Table lists 11 films that contain chromium with mean nearest-neighbour distance and maximum atomic spin moment, calculated with PBEsol in GPAW.

```
crystal,crystal structure,film,mean nearest-neighbour distance (Å),max. spin moment of an atom (μB)
Mn3CrTe4(10-10),P-3m1,3.6 Å,2.7499,3.635
ZnCrTe2(11-20),R-3m,7.9 Å,2.6746,3.530
CrTe(10-10),NiAs type,3.5 Å,2.7482,3.397
VCrSe2(10-10),P-3m1,6.3 Å,2.4557,2.986
CrCuSe2(11-20),R3m,3.7 Å,2.3541,2.810
NaCrS2(11-20),P-3m1,5.3 Å,2.3572,2.691
CrCo2Si(110),Heusler,3.9 Å,2.3406,2.174
CrFeB2(010),Pmc2_1,12.2 Å,1.9297,1.539
Ta6Cr4C5(11-20),–,"8 Å, Cr at the surface",2.0368,1.499
Cr2AlB2(100),Cmmm,4.4 Å,1.9971,1.454
CrAlCo2(110),Heusler,4.0 Å,2.2836,0.000
```

Of all entries, Mn3CrTe4(10-10) has the largest mean nearest-neighbour distance and CrFeB2(010) the smallest (2.7499 Å and 1.9297 Å). Crystals with a larger mean nearest-neighbour distance mostly have a larger maximum atomic spin moment as well. Counterexample: mean nearest-neighbour distance of CrAlCo2(110) is larger than that of CrFeB2(010) (2.2836 Å, 1.9297 Å), yet the maximum atomic spin moment of CrAlCo2(110) is smaller (0.000 μB, 1.539 μB).